Listed below are 14 crystals that contain strontium with their formation energy, minimum direct gap and mean nearest-neighbour distance, all calculated in VASP 6.6.1 with LDA.

| crystal | structure | formation energy (eV/atom) | minimum direct gap (eV) | mean nearest-neighbour distance (Å) |
|---|---|---|---|---|
| BaSrZr2O6 | Imm2 | −3.71 | 3.582 | 2.1732 |
| Sr3ZrHfTiO9 | Amm2 | −3.67 | 2.860 | 2.1010 |
| Sr2TiPbO6 | Amm2 | −2.75 | 1.970 | 2.0509 |
| SrLiZrNbO6 | F-43m | −3.16 | 2.302 | 2.1582 |
| SrLa2HfO6 | P2_1/c | −3.74 | 4.514 | 2.1513 |
| Sr2ZnWO6 | P2_1/c | −2.85 | 3.067 | 2.0431 |
| SrZrHfPbO6 | F-43m | −3.28 | 3.176 | 2.2084 |
| Sr2FeI6 | Fm-3m | −1.31 | 0.393 | 2.7908 |
| Sr2CaZr3O9 | Cmmm | −3.61 | 3.521 | 2.1764 |
| Sr3ZrHf2O9 | P4/mmm | −3.73 | 3.685 | 2.2031 |
| Sr2HN | R-3m | −0.87 | 1.771 | 2.5969 |
| Sr2ZrTiO6 | Amm2 | −3.61 | 2.858 | 2.0492 |
| SrF2 | fluorite | −4.21 | 6.992 | 2.4580 |
| SrZr2PbO6 | Amm2 | −3.25 | 3.725 | 2.1091 |

SrF2 has the largest minimum direct gap in the table (6.992 eV). The smallest belongs to Sr2FeI6 (0.393 eV). Crystals with a larger minimum direct gap tend to have a lower formation energy, though not in every case. SrZr2PbO6 has a larger minimum direct gap than Sr3ZrHfTiO9 (3.725 eV against 2.860 eV). Its formation energy, at −3.25 eV/atom, is nevertheless higher than the −3.67 eV/atom of Sr3ZrHfTiO9.

Whether each of these crystals can be made is not settled by such calculations. Some of them exist only on paper.